Computed electron affinity and band gap for a set of films that contain gallium

Calculations with PBE in CP2K give the electron affinity and band gap of the 12 films that contain gallium listed below.

| crystal | crystal structure | film | electron affinity (eV) | band gap (eV) |
|---|---|---|---|---|
| GaInN2(100) | Pmn2_1 | 5.1 Å | 4.8 | 0.557 |
| GaInSbAs(11-20) | R3m | 8.8 Å | 3.9 | 0.793 |
| AlGa2AsP2(010) | – | 12 Å, As at the surface | 4.2 | 1.127 |
| Ga5AsP4(11-20) | R3m | 3.9 Å | 3.6 | 1.877 |
| GaInAs2(11-20) | R3m | 4.2 Å | 3.5 | 1.532 |
| Al2GaP3(010) | Imm2 | 5.8 Å | 5.1 | 0.615 |
| AlGaSe3(010) | Cc | 10.3 Å | 4.3 | 1.698 |
| Al2Ga3P5(11-20) | R3m | 5.8 Å | 5.1 | 0.563 |
| Ga2S3(010) | Cc | 13.1 Å | 4.5 | 1.649 |
| MgScGaO4(11-20) | R3m | 6.7 Å | 2.9 | 3.090 |
| Ga2AsN(11-20) | P3m1 | 5.4 Å | 4.5 | 0.505 |
| GaIn2N3(100) | I-4m2 | 5.2 Å | 4.7 | 0.468 |

The band gap ranges from 0.468 eV for GaIn2N3(100) to 3.090 eV for MgScGaO4(11-20). There is a tendency for the band gap to be smaller in crystals whose electron affinity is larger.

Al2GaP3(010) and Ga2AsN(11-20) go against the tendency. With 5.1 eV against 4.5 eV, the electron affinity of Al2GaP3(010) is larger, while its band gap, 0.615 eV, is larger than that of Ga2AsN(11-20), 0.505 eV. For the band gap, the mean is 0.510 eV over the 3 crystals that contain nitrogen and 1.438 eV over all others.